We ran SevenNet-0 calculations in SevenNet on 13 crystals of space group P-3m1 and collected their mean nearest-neighbour distance and density in the table below. Unlike the other columns, the mean atomic mass is simply worked out from the formula.

| crystal | mean nearest-neighbour distance (Å) | mean atomic mass (u) | density (g/cm³) |
|---|---|---|---|
| Al2GaF9 | 1.830 | 24.6 | 3.2 |
| Cs2RbSn3Br9 | 3.180 | 95.1 | 3.9 |
| MgMn2F6 | 2.186 | 27.6 | 4.0 |
| Sc2O3 | 2.114 | 27.6 | 4.1 |
| SrZn2P2 | 2.598 | 56.1 | 4.4 |
| LaTiO3 | 2.164 | 47.0 | 5.9 |
| Sn3Te2S | 3.074 | 107.2 | 5.9 |
| LaCeCu2Sn2 | 2.860 | 107.3 | 7.4 |
| Nb3SnPb2O9 | 2.192 | 63.7 | 7.6 |
| AlCoRh2 | 2.512 | 72.9 | 9.2 |
| NiAuSn2 | 2.661 | 123.3 | 10.1 |
| CrWN2 | 2.105 | 66.0 | 11.7 |
| Nb2W | 2.817 | 123.2 | 11.7 |

On the whole, the mean nearest-neighbour distance goes up as the mean atomic mass goes up. Expect some exceptions. An exception to watch for is NiAuSn2. Its mean atomic mass of 123.3 u is above the 95.1 u of Cs2RbSn3Br9, and still its mean nearest-neighbour distance (2.661 Å) is smaller than that of Cs2RbSn3Br9 (3.180 Å).